### Table of density, volume per atom and formation energy for crystals of three elements

The data set covers 11 crystals of three elements. Their density, volume per atom and formation energy are computed values, from HSE06 calculations run in VASP. Unlike the other columns, the mean atomic mass comes straight from the composition and involves no calculation of the crystal.

```
crystal,mean atomic mass (u),density (g/cm³),volume per atom (Å³),formation energy (eV/atom)
MnBe3Se4 (P-43m),50,4.310,19.159,-0.90
Si2Bi2O7 (Fd-3m),53,8.154,10.851,-1.86
Sc6AsN5 (P31m),35,3.621,15.847,-1.73
NbRuSb (half-Heusler),105,9.149,19.102,-0.67
K2MoO4 (spinel),34,3.171,17.815,-2.11
ZnGeSb2 (I-42d),95,5.532,28.630,-0.07
InAlN2 (Pna2_1),42,5.573,12.650,-0.75
InAgS2 (I-42d),72,4.801,24.797,-0.55
Ca2MgO3 (P-3m1),25,3.422,12.330,-2.89
TaInO4 (P2/c),60,8.234,12.092,-2.48
Al4CuIr (P4/mmm),61,6.111,16.471,-0.50
```

As a rule, though not without exception, a higher density is accompanied by a higher mean atomic mass in this set. One counter-example is Si2Bi2O7, whose density of 8.154 g/cm³ is higher than the 5.532 g/cm³ of ZnGeSb2. Even so, its mean atomic mass is lower, at 53 u compared with 95 u. The volume per atom of ZnGeSb2 is 28.630 Å³, compared with 10.851 Å³ for Si2Bi2O7. That difference outweighs the heavier atoms of ZnGeSb2, which is why ZnGeSb2 ends up the less dense of the two. For ZnGeSb2 and InAlN2, the density is much the same, 5.532 g/cm³ as against 5.573 g/cm³. The mean atomic mass is not: 95 u for ZnGeSb2 and 42 u for InAlN2. NbRuSb has the highest density of all entries, at 9.149 g/cm³. At the other end is K2MoO4, with 3.171 g/cm³.